I run optB88-vdW calculations in CP2K for 10 crystals that contain carbon, and the table shows the resulting mean nearest-neighbour distance, effective hole mass and effective electron mass.

\begin{tabular}{lrrr}
\hline
crystal & mean nearest-neighbour distance (Å) & hole mass (mₑ) & electron mass (mₑ) \\
\hline
SnC (P6\_3mc) & 2.216 & 0.255 & 0.10 \\
Si3Pb2C5 (P3m1) & 1.977 & 0.431 & 0.37 \\
Si3Sn2C5 (P3m1) & 1.960 & 0.547 & 0.39 \\
Ti2CO2 (I-4m2) & 1.884 & 3.754 & 0.72 \\
Hf2CN4 (P-3m1) & 1.720 & 1.482 & 1.04 \\
CaC2 (I4/mmm) & 1.691 & 2.849 & 0.45 \\
SrCN2 (R-3m) & 1.593 & 0.867 & 0.59 \\
CaCN2 (R-3m) & 1.547 & 0.835 & 0.61 \\
MgCN2 (R-3m) & 1.484 & 1.286 & 0.92 \\
CO2 (C2/c) & 1.390 & 1.961 & 2.33 \\
\hline
\end{tabular}

SnC has the smallest effective hole mass, 0.255 mₑ, and Ti2CO2 the largest, 3.754 mₑ. Crystals with a larger effective hole mass mostly have a larger effective electron mass as well, though not without exception. CaC2 and MgCN2 go against this: CaC2 has the larger effective hole mass (2.849 mₑ against 1.286 mₑ), yet its effective electron mass is smaller, 0.45 mₑ against 0.92 mₑ. The series MgCN2 1.286 mₑ, CaCN2 0.835 mₑ, SrCN2 0.867 mₑ changes one element down a group, yet the effective hole mass goes up at some steps and down at others.